Point defects in crystals that contain platinum and their calculated maximum atomic spin moment and density of states near the Fermi level

The following table holds calculated values. It gives the maximum atomic spin moment and density of states near the Fermi level for 9 point defects in crystals that contain platinum. The calculations used LDA in SIESTA. The geometries come from an earlier relaxation with PBEsol, a separate method.

| crystal | crystal structure | defect | max. spin moment of an atom (μB) | DOS within 0.4 eV of the Fermi level (states/eV per atom) |
|---|---|---|---|---|
| CoPtO2 | R-3m | 14.3% Cu | 0.557 | 0.46 |
| FeCoNiPt | Pmmm | 25% Zn | 2.856 | 0.86 |
| Co2Pt | CdI2 type | 25% Cu | 1.674 | 1.05 |
| Fe6Co2Ni3Pt | Amm2 | 16.7% Ru | 2.514 | 1.19 |
| FeCo3Ni3Pt | Pmm2 | 8.33% Ir | 2.631 | 1.23 |
| FeNi5Pt2 | P4/mmm | 5% Pd | 2.809 | 1.32 |
| FeNi6Pt | P4/mmm | Fe vacancy, cell of 31 atoms | 2.776 | 1.33 |
| CoPt | P4/mmm | Pt vacancy, cell of 31 atoms | 1.793 | 1.33 |
| Ni2Pt | P-3m1 | 5.56% Ag, −3% biaxial strain in the (0001) plane | 0.688 | 1.44 |

No crystal in the table has a maximum atomic spin moment above that of FeCoNiPt with 25% Zn, which is 2.856 μB. None has a maximum atomic spin moment below that of CoPtO2 with 14.3% Cu, which is 0.557 μB. No clear link between the density of states near the Fermi level and the maximum atomic spin moment appears in this table.

FeNi5Pt2 with 5% Pd has a density of states near the Fermi level of 1.32 states/eV per atom, close to the 1.33 states/eV per atom of the Pt vacancy in CoPt. Its maximum atomic spin moment of 2.809 μB is clearly apart from the 1.793 μB of the Pt vacancy in CoPt. Of the crystals in the table, 5 contain iron. For these, the maximum atomic spin moment averages 2.717 μB. For the rest, it averages 1.178 μB.